# A table of maximum gap near the Fermi level and maximum atomic spin moment for point defects in crystals that contain gallium

The table below lists the maximum gap near the Fermi level and maximum atomic spin moment of 9 point defects in crystals that contain gallium. All values were calculated with r2SCAN+rVV10 in VASP. These calculations did not relax the structures themselves. The structures had already been relaxed with PBE.

| crystal | crystal structure | defect | max. gap near the Fermi level (eV) | max. spin moment of an atom (μB) |
|---|---|---|---|---|
| ScAl2Ga3N6 | Cm | Ga vacancy (site 3 of 3), cell of 35 atoms | 1.7 | 0.521 |
| GaAlN2 | P3m1 | Ga vacancy, cell of 35 atoms | 1.8 | 0.477 |
| Al3GaO6 | R-3 | Al vacancy (site 1 of 2), cell of 39 atoms | 4.8 | 0.296 |
| GaAl3N4 | Pmc2_1 | H interstitial, cell of 33 atoms | 2.7 | 0.292 |
| Al3GaInN5 | R3m | Pb-doped, cell of 40 atoms | 0.5 | 0.276 |
| Al5GaN6 | P31m | N vacancy (site 3 of 3), cell of 35 atoms | 2.6 | 0.201 |
| GaS | – | Ga-on-S antisite, sheet, cell of 36 atoms | 1.0 | 0.176 |
| AlGaB4N6 | P3m1 | 6.25% Si | 1.6 | 0.089 |
| Al4GaInN6 | Cm | N vacancy (site 5 of 6), cell of 35 atoms | 2.3 | 0.084 |

The maximum gap near the Fermi level and the maximum atomic spin moment show no clear connection in these results. Among these crystals, the maximum gap near the Fermi level is largest for the Al vacancy in Al3GaO6, where it reaches 4.8 eV. It is smallest for Pb-doped Al3GaInN5, at 0.5 eV.